## Comparing substitution energy and distance to the site's neighbours in point defects in crystals that contain titanium

Let me start with what is in the table: 14 point defects in crystals that contain titanium and their substitution energy and distance to the site's neighbours, each value from a UPET calculation with PET-OMat-S.

| crystal | crystal structure | defect | substitution energy (eV) | mean distance to neighbours (Å) |
|---|---|---|---|---|
| TiMoN2 | P6_3/mmc | Nb-doped, cell of 32 atoms | -1.25 | 2.1773 |
| Ti3Au | Pm-3n | Pt-doped, cell of 32 atoms | -1.13 | 2.8236 |
| TiTeSe | – | I-doped, sheet, cell of 36 atoms | -0.28 | 2.8957 |
| Ti2AlPt2P | R3m | Ir-doped, cell of 24 atoms | 0.02 | 2.5478 |
| Ti2CoNiSi8 | Cmmm | Sc-doped, cell of 24 atoms | 0.06 | 2.7264 |
| TiVSi4 | Amm2 | Zr-doped, cell of 36 atoms | 0.07 | 2.7229 |
| Ti2InN | P6_3/mmc | Zr-doped, cell of 32 atoms | 0.20 | 2.2249 |
| TiCoNiSi6 | P3m1 | Fe-doped, cell of 36 atoms | 0.36 | 2.3074 |
| Ti2NbAl9 | C2/m | Sn-doped, cell of 24 atoms | 0.86 | 2.8973 |
| TiNb2C3 | Immm | Cl-doped, cell of 30 atoms | 1.26 | 2.5168 |
| TiNbH4 | R-3m | Mn-doped, cell of 24 atoms | 1.66 | 1.8857 |
| HfTiS4 | Cmmm | V-doped, cell of 24 atoms | 2.35 | 2.4035 |
| La2TiZnO6 | R-3 | Ba-doped, cell of 30 atoms | 3.27 | 2.6473 |
| TiN | rock salt | P-doped, cell of 32 atoms | 3.82 | 2.3098 |

If we look down the substitution energy column, P-doped TiN has the highest substitution energy, 3.82 eV, while Nb-doped TiMoN2 has the lowest substitution energy, -1.25 eV. Knowing the substitution energy of one of these crystals wouldn't let us guess its distance to the site's neighbours with any confidence.

Here we treat the defects as neutral, and the energies assume atoms are exchanged with the pure elements.